Here 10 crystals of three elements appear with their density, Poisson's ratio and mean nearest-neighbour distance, each computed with vdW-DF using SIESTA 5.4.2.

```
crystal                    density (g/cm³)  Poisson's ratio  mean nearest-neighbour distance (Å)
TaHgO3 (cubic perovskite)             10.7             0.34                                 2.20
LiIn2Ir (Heusler)                      9.7             0.34                                 2.88
KTaO3 (cubic perovskite)               6.7             0.22                                 2.19
HfTaC2 (P-4m2)                        10.4             0.34                                 2.13
MgTaO3 (cubic perovskite)              6.5             0.40                                 2.18
HfNbC2 (P4/mmm)                       10.0             0.20                                 2.30
ZrNbC2 (P4/mmm)                        6.9             0.20                                 2.31
ZnSiN2 (R3m)                           4.5             0.26                                 1.81
LaZnAg (P-6m2)                         6.8             0.32                                 2.97
LiLaAg (P-6m2)                         5.4             0.34                                 2.98
```

Nearly equal mean nearest-neighbour distances, 2.19 Å for KTaO3 and 2.18 Å for MgTaO3, come with Poisson's ratios that differ clearly, 0.22 and 0.40. Sorting by the mean nearest-neighbour distance leaves the Poisson's ratio without any clear pattern. We split the table: the 3 crystals that contain carbon average 0.25 in Poisson's ratio, the others 0.32.